## Table of band gaps for crystals of space group P6_3/mmc

Calculated band gaps for 6 crystals of space group P6_3/mmc. Method evGW0@PBEsol, program VASP 6.6.1. Crystal structures were relaxed with HSE06 before these calculations. The mean atomic mass needs no calculation and is given from the formula.

| crystal | band gap (eV) | mean atomic mass (u) |
|---|---|---|
| InAgO2 | 1.7 | 63.67 |
| ScAgO2 | 3.8 | 46.21 |
| AlAgO2 | 2.9 | 41.71 |
| Na2CO3 | 6.4 | 17.66 |
| NaLiCO3 | 6.0 | 14.99 |
| Li2CO3 | 6.8 | 12.31 |

Li2CO3 has the largest band gap in the table, 6.8 eV. InAgO2 has the smallest, 1.7 eV. Where the mean atomic mass is higher, the band gap is mostly smaller. ScAgO2 vs AlAgO2: the mean atomic mass of ScAgO2 is higher (46.21 u vs 41.71 u), its band gap larger (3.8 eV vs 2.9 eV). Contrary to the trend.